Calculations with r2SCAN+rVV10, carried out in the unnamed plane-wave code, yielded the maximum gap near the Fermi level, change in volume per atom and substitution energy of the 21 point defects in crystals that contain magnesium shown in the table.

| crystal | crystal structure | defect | max. gap near the Fermi level (eV) | change in volume (%) | substitution energy (eV) |
|---|---|---|---|---|---|
| Mg3Zn2O5 | I4/mmm | Bi-doped, cell of 50 atoms | 2.183 | 5.0 | 8.135 |
| La2MgMnO6 | R-3 | Ca-doped, cell of 40 atoms | 2.742 | 2.9 | 0.635 |
| Mg2Al3GaO8 | R-3m | Ge-doped, cell of 28 atoms | 3.556 | 2.9 | 6.476 |
| Mg2Zn5O7 | R3m | Y-doped, cell of 42 atoms | 1.039 | 2.8 | −0.193 |
| La2MgCoO6 | R-3 | Ir-doped, cell of 40 atoms | 1.202 | 1.9 | 0.939 |
| Mg2GeO4 | spinel | Cd-doped, cell of 56 atoms | 3.568 | 1.6 | 4.314 |
| MgGa2O4 | Imma | In-doped, cell of 56 atoms | 3.316 | 1.5 | 1.058 |
| MgCu2SiS4 | Pmn2_1 | Ga-doped, cell of 32 atoms | 2.233 | 1.1 | 0.370 |
| Mg2InAgTe4 | I-42m | Pb-doped, cell of 40 atoms | 0.903 | 1.0 | 1.169 |
| MgO | rock salt | Cr-doped, cell of 54 atoms | 1.993 | 0.6 | 3.085 |
| MgVO3 | Cmcm | Fe-doped, cell of 40 atoms | 0.885 | 0.1 | 4.034 |
| MgPbTeSe | R3m | Bi-doped, cell of 28 atoms | 0.707 | 0.0 | 1.539 |
| MgTiNi2Sb2 | I-42d | Co-doped, cell of 24 atoms | 0.483 | −0.1 | 0.682 |
| Mg3Zn2CdO6 | P31m | Cu-doped, cell of 36 atoms | 0.658 | −0.1 | 2.755 |
| MgSe | zinc blende | Mn-doped, cell of 54 atoms | 2.866 | −0.1 | 1.094 |
| MgCrF6 | R-3 | Fe-doped, cell of 32 atoms | 1.495 | −0.2 | 3.086 |
| MgZnGeSnO6 | R3 | Al-doped, cell of 40 atoms | 2.932 | −0.3 | −1.501 |
| Mg3Pb4Se4S3 | R3m | Cl-doped, cell of 42 atoms | 0.274 | −0.4 | −0.444 |
| MgGeAs2 | I-42d | Cu-doped, cell of 40 atoms | 1.077 | −0.5 | 2.251 |
| Ba2MgAs2 | Cmc2_1 | Sr-doped, cell of 30 atoms | 1.185 | −1.0 | −0.072 |
| Mg2SiO4 | P-3m1 | B-doped, cell of 42 atoms | 5.110 | −1.4 | 4.200 |

No consistent connection is found here between maximum gap near the Fermi level and change in volume per atom. All defects are taken as neutral. Their energies are given for atoms exchanged with the pure elements.